### Computed elastic constant C12, Young's modulus and Poisson's ratio for crystals that contain zinc

The table below holds the elastic constant C12, Young's modulus and Poisson's ratio of 10 crystals that contain zinc, obtained from MACE-MPA-0 calculations performed in MACE 0.3.16. The column of mean atomic mass is derived from the formula alone.

```
crystal        structure  mean atomic mass (u)  C12 (GPa)  Young's modulus (GPa)  Poisson's ratio
Zn2Ge       antifluorite                    68         60                  19.04             0.45
Zn3HgTe2S2          P3m1                    90         34                  29.96             0.38
ZnCuSn2O6             R3                    46        153                 131.87             0.37
ZnGeSe3              R-3                    75         49                  24.52             0.35
MgZn4O5             R-3m                    37        126                 184.57             0.32
Li3Zn              Fm-3m                    22         18                  20.72             0.32
ZnIn2O4           spinel                    51        106                 150.15             0.31
MgTiZnSnO6            R3                    35        103                 140.31             0.31
ZnFe3N             Pm-3m                    49        111                 205.67             0.29
LiZnP       half-Heusler                    34         42                 109.70             0.24
```

A higher elastic constant C12 mostly goes with a higher Young's modulus. The trend does not hold for Zn2Ge and Zn3HgTe2S2. Although the elastic constant C12 of Zn2Ge is higher (60 GPa versus 34 GPa), its Young's modulus, 19.04 GPa, is lower than that of Zn3HgTe2S2, 29.96 GPa. ZnCuSn2O6 has the highest elastic constant C12 in the table at 153 GPa, while Li3Zn has the lowest at 18 GPa. The mean elastic constant C12 is 122 GPa among the 4 crystals that contain oxygen and 52 GPa among the others.